# Calculated ionisation energy, surface energy and electron affinity of films that contain nitrogen

For 20 films that contain nitrogen, the ionisation energy, surface energy and electron affinity were calculated with PBE, using Quantum ESPRESSO 7.5. The values are given in the table below.

| crystal | crystal structure | film | ionisation energy (eV) | surface energy (J/m²) | electron affinity (eV) |
|---|---|---|---|---|---|
| MgHf2IN3(110) | P4/mmm | 9.0 Å | 4.691 | 0.479 | 4.66 |
| MgRuN2(11-20) | R3m | 8.2 Å | 3.787 | 0.486 | 3.68 |
| Au4N3F3(100) | C2 | 9.0 Å | 6.057 | 0.506 | 5.77 |
| Ca3BN3(110) | P4/mmm | 7.6 Å | 2.931 | 0.581 | 2.06 |
| Sc3Al2N5(010) | Immm | 4.4 Å | 3.785 | 0.926 | 2.68 |
| GeSnN2(010) | Ima2 | 7.8 Å | 4.636 | 0.940 | 3.44 |
| Zn3Si2GeN6(10-10) | P31m | 14.0 Å | 4.970 | 0.995 | 4.50 |
| LuN(001) | rock salt | 11.8 Å | 3.307 | 1.176 | 3.06 |
| Hf2SN2(11-20) | P6_3/mmc | 5.4 Å | 6.281 | 1.336 | 4.84 |
| InAlN2(11-20) | R3m | 8.3 Å | 5.095 | 1.359 | 4.35 |
| Al3GaIn2N6(10-10) | P31m | 14.8 Å | 5.191 | 1.471 | 3.89 |
| ZnGeN2(100) | Pna2_1 | 11.0 Å | 5.506 | 1.520 | 4.53 |
| Al2GaInN4(11-20) | P3m1 | 4.9 Å | 5.279 | 1.643 | 4.29 |
| AlGa2N3(010) | Imm2 | 9.5 Å | 5.849 | 1.723 | 3.88 |
| Al2Ga2PN3(110) | Fmm2 | 11.9 Å | 4.492 | 1.752 | 3.57 |
| Al2InN3(110) | Cmc2_1 | 9.8 Å | 5.379 | 1.779 | 3.81 |
| ScInN2(11-20) | R-3m | 9.9 Å | 4.257 | 1.903 | 3.85 |
| AlN(10-10) | wurtzite | 10.9 Å | 5.630 | 2.116 | 3.01 |
| Y2ScAlN4(11-20) | R3m | 4.9 Å | 3.304 | 2.269 | 2.89 |
| Y2Sc3N5(100) | C2/m | 19.1 Å | 3.063 | 2.831 | 3.02 |

Crystals with a higher ionisation energy mostly have a larger electron affinity as well. An exception is found in AlN(10-10) and MgHf2IN3(110): AlN(10-10) has the higher ionisation energy of the two (5.630 eV against 4.691 eV), yet its electron affinity is smaller than that of MgHf2IN3(110) (3.01 eV against 4.66 eV). The tendency is also not followed by AlGa2N3(010) and Zn3Si2GeN6(10-10). For AlGa2N3(010), the ionisation energy (5.849 eV) is higher than for Zn3Si2GeN6(10-10) (4.970 eV), but the electron affinity (3.88 eV) is smaller than for Zn3Si2GeN6(10-10) (4.50 eV). The electron affinity ranges from 2.06 eV for Ca3BN3(110) to 5.77 eV for Au4N3F3(100). Averaged over the 4 crystals that contain scandium, the electron affinity is 3.11 eV, and averaged over the others, 3.96 eV.